Band gap and electron affinity of films that contain tellurium from calculation

Using GPAW 26.7.0 with revPBE, we calculated the band gap and electron affinity of 9 films that contain tellurium, and the results are collected in the table. Prior to these calculations, PBEsol was used to relax the structures.

```
crystal             crystal structure                    film  band gap (eV)  electron affinity (eV)
Mg2Zn2TeSe3(11-20)                  –  8 Å, Te at the surface          2.508                    3.34
ZnCdTeSe(11-20)                  P3m1                   8.5 Å          1.746                    3.60
Zn2TeS(11-20)                     R3m                   8.1 Å          2.002                    3.38
Ge3Sn3Te3SeS2(010)                 Cm                   6.2 Å          0.602                    3.69
SnTe(001)                   rock salt                   9.4 Å          0.342                    3.59
Zn2TeSe(110)                        –  8 Å, Te at the surface          1.807                    3.13
MgZnCdTe3(10-10)               P6_3mc                   7.7 Å          1.838                    3.43
WSnTe2S2(110)                    Imm2                   5.4 Å          0.543                    4.46
ZnSnTeC(11-20)                    R3m                   3.8 Å          1.351                    3.57
```

In general, a larger band gap goes with a smaller electron affinity in this table. Zn2TeS(11-20) and Zn2TeSe(110) run against this tendency: Zn2TeS(11-20) has the larger band gap of the two (2.002 eV against 1.807 eV), yet its electron affinity is larger (3.38 eV against 3.13 eV). Among all entries, WSnTe2S2(110) shows the largest electron affinity (4.46 eV) and Zn2TeSe(110) the smallest (3.13 eV).